# Point defects in crystals that contain nitrogen compared by defect formation energy, gap between filled and empty levels and maximum shift of a host atom

This table covers 9 point defects in crystals that contain nitrogen. Their defect formation energy, gap between filled and empty levels and maximum shift of a host atom were calculated in the unnamed code at the HSE06 level.

| crystal | crystal structure | defect | defect formation energy (eV) | gap between filled and empty levels (eV) | max. shift of a host atom (Å) |
|---|---|---|---|---|---|
| HC2N3 | Cmc2_1 | N interstitial, cell of 49 atoms | 7.5 | 2.34 | 0.803 |
| LiH3C3N3ClO3 | R3m | O vacancy, cell of 27 atoms | 4.3 | 4.92 | 0.179 |
| Y2CN2O2 | P6_3/mmc | C vacancy, cell of 41 atoms | 3.6 | 2.30 | 0.586 |
| SiGe4SnN8 | I-4 | N vacancy (next to 2 Ge and 1 Si), cell of 27 atoms | 3.5 | 0.72 | 0.212 |
| AlGa6P4N3 | R3m | P vacancy (site 1 of 4), cell of 41 atoms | 2.3 | 0.00 | 0.314 |
| SrN6 | Fddd | O interstitial, cell of 57 atoms | 0.9 | 3.84 | 0.813 |
| PdN2O6 | – | O vacancy (site 1 of 3), sheet, cell of 35 atoms | 0.7 | 3.68 | 0.133 |
| ZnN6 | C2 | N vacancy (site 6 of 8), cell of 41 atoms | 0.3 | 2.45 | 1.215 |
| BaCuN | C2/c | H interstitial, cell of 37 atoms | 0.1 | 0.00 | 0.213 |

The highest defect formation energy in the table belongs to the N interstitial in HC2N3 (7.5 eV), the lowest to the H interstitial in BaCuN (0.1 eV). No clear link between defect formation energy and gap between filled and empty levels appears in these data. Averaged over the 3 entries that contain carbon, the defect formation energy is 5.1 eV. For the rest it is 1.3 eV.

For the defect energies, atoms are exchanged with the pure elements, and every defect is neutral.